The values in the table are computed ones: the maximum atomic spin moment and formation energy of 15 crystals of space group P4/mbm, from PBE runs in VASP 6.6.1. Unlike the other columns, the mean atomic mass needs no calculation. It follows from the formula.

| crystal | mean atomic mass (u) | max. spin moment of an atom (μB) | formation energy (eV/atom) |
|---|---|---|---|
| Sc2MnRh5B2 | 68.1 | 3.6 | -0.75 |
| Mn3Co5C2 | 48.4 | 3.4 | 0.07 |
| Mg2FeIr5C2 | 109.0 | 2.8 | 0.06 |
| ZrMn9In2 | 67.9 | 2.2 | 0.09 |
| Sc2InFe2 | 63.3 | 2.0 | -0.18 |
| LaCo9Pt2 | 88.3 | 1.7 | -0.13 |
| Ta2FeB2 | 87.9 | 1.6 | -0.68 |
| Zr9Fe2Sb4 | 94.6 | 1.2 | -0.50 |
| Zr2CrB2 | 51.2 | 1.0 | -0.49 |
| Mg2Fe5GeC2 | 42.4 | 0.9 | 0.03 |
| La2CdCo2 | 101.6 | 0.8 | -0.12 |
| Mg2Co5NiB2 | 42.4 | 0.8 | -0.15 |
| CeB2C2 | 37.2 | 0.6 | -0.48 |
| LiCo2Sn6 | 93.0 | 0.0 | -0.11 |
| V2CrC2 | 35.6 | 0.0 | -0.26 |

The formation energy spans the range from -0.75 eV/atom for Sc2MnRh5B2 to 0.09 eV/atom for ZrMn9In2. We looked for a trend between the formation energy and the maximum atomic spin moment here and found none worth stating. For the 5 crystals that contain boron, the formation energy averages -0.51 eV/atom, compared with -0.10 eV/atom for all the others.